A table of point defects in crystals that contain nitrogen and their maximum gap near the Fermi level and maximum atomic spin moment

This table covers 7 point defects in crystals that contain nitrogen. Its columns show the maximum gap near the Fermi level and maximum atomic spin moment. Each value is the result of a calculation with BLYP, done in SIESTA 5.4.2. These calculations start from structures that were already relaxed with r2SCAN.

| crystal | crystal structure | defect | max. gap near the Fermi level (eV) | max. spin moment of an atom (μB) |
|---|---|---|---|---|
| Ge3N4 | P31c | Ge vacancy (site 1 of 2), cell of 27 atoms | 1.035 | 1.030 |
| Al5InN6 | Cm | Al vacancy (site 1 of 5), cell of 35 atoms | 2.266 | 0.554 |
| AlBN2 | Pmc2_1 | Si-doped, cell of 64 atoms | 2.659 | 0.258 |
| Hf3Si3N8 | C2 | N vacancy (site 3 of 4), cell of 27 atoms | 1.416 | 0.353 |
| SiGeN2O | Cc | 25% Ga | 3.340 | 0.281 |
| ZnGeN2 | Pna2_1 | Au-doped, cell of 32 atoms | 1.126 | 0.335 |
| MgGeN2 | Pna2_1 | In-doped, cell of 32 atoms | 2.557 | 0.174 |

The maximum gap near the Fermi level ranges from 1.035 eV for the Ge vacancy in Ge3N4 up to 3.340 eV for SiGeN2O with 25% Ga. In most cases, the crystal with the larger maximum gap near the Fermi level has the smaller maximum atomic spin moment. The tendency does not hold for the Al vacancy in Al5InN6 and Au-doped ZnGeN2. With 2.266 eV against 1.126 eV, the Al vacancy in Al5InN6 has the larger maximum gap near the Fermi level, but with 0.554 μB against 0.335 μB, its maximum atomic spin moment is larger.